## Calculated band gap and formation energy of crystals that contain lead

The band gap and formation energy of 15 crystals that contain lead are given below. These values come from calculations with PBE in Quantum ESPRESSO. The mean atomic masses require no calculation. They are taken from the formulas.

<table>
<tr><th>crystal</th><th>structure</th><th>band gap (eV)</th><th>mean atomic mass (u)</th><th>formation energy (eV/atom)</th></tr>
<tr><td>TaSi2Ge2PbC2</td><td>P2</td><td>0.00</td><td>76.70</td><td>0.486</td></tr>
<tr><td>Cd3PbTe2Se2</td><td>R3m</td><td>0.00</td><td>119.70</td><td>-0.390</td></tr>
<tr><td>SrTiBePb2</td><td>P4/nmm</td><td>0.00</td><td>111.78</td><td>-0.004</td></tr>
<tr><td>MgTa2PbN4</td><td>I-4m2</td><td>0.00</td><td>81.18</td><td>-0.226</td></tr>
<tr><td>Zn5Pb2Te6S</td><td>R3m</td><td>0.00</td><td>109.93</td><td>-0.380</td></tr>
<tr><td>Si6Ge3PbC4</td><td>R3m</td><td>0.00</td><td>45.83</td><td>0.183</td></tr>
<tr><td>Zn3Ni3Pb2</td><td>Pmm2</td><td>0.00</td><td>98.33</td><td>0.076</td></tr>
<tr><td>HfRuPb2O6</td><td>C2/m</td><td>0.00</td><td>79.00</td><td>-1.714</td></tr>
<tr><td>Pb2Bi</td><td>P6/mmm</td><td>0.00</td><td>207.79</td><td>0.102</td></tr>
<tr><td>Pb3SeS2</td><td>Imm2</td><td>0.48</td><td>127.45</td><td>-0.554</td></tr>
<tr><td>Pb5Te2S3</td><td>I-4m2</td><td>0.62</td><td>138.74</td><td>-0.310</td></tr>
<tr><td>ZnPbS2</td><td>R3m</td><td>0.76</td><td>84.17</td><td>-0.545</td></tr>
<tr><td>Na2SnPbI6</td><td>P4/m</td><td>1.12</td><td>113.33</td><td>-0.868</td></tr>
<tr><td>HfSnPb2O6</td><td>Fm-3m</td><td>2.52</td><td>80.76</td><td>-1.947</td></tr>
<tr><td>MgPb2F6</td><td>I4/mmm</td><td>4.67</td><td>61.41</td><td>-2.726</td></tr>
</table>

There is a general trend between the band gap and the formation energy. It is not strict, but a larger band gap mostly means a lower formation energy. An exception to the trend: Pb5Te2S3 has a larger band gap than HfRuPb2O6 (0.62 eV against 0.00 eV), but a higher formation energy (-0.310 eV/atom against -1.714 eV/atom). The formation energy ranges from -2.726 eV/atom for MgPb2F6 to 0.486 eV/atom for TaSi2Ge2PbC2. So TaSi2Ge2PbC2 has the highest value, and MgPb2F6 has the lowest.

With PBE, calculated band gaps usually come out smaller than measured band gaps.